For 7 crystals of space group Pm, the formation energy and mean nearest-neighbour distance given here were computed at the PET-MAD-S 1.6 level using UPET.

| crystal | formation energy (eV/atom) | mean nearest-neighbour distance (Å) |
|---|---|---|
| Mg4ClF7 | -3.51 | 2.038 |
| Al3Ga2InN6 | -1.02 | 1.918 |
| Al2In8SbAs3P6 | -0.38 | 2.538 |
| AlGa7Sb3As5 | -0.36 | 2.491 |
| TaSiC2 | -0.09 | 1.939 |
| Si2GePb3N8 | 0.19 | 1.877 |
| SiGe5P8 | 0.20 | 2.302 |

Within this table, knowing the formation energy of a crystal gives little indication of its mean nearest-neighbour distance. Of all entries, Al2In8SbAs3P6 shows the largest mean nearest-neighbour distance (2.538 Å). At the other end stands Si2GePb3N8, with 1.877 Å.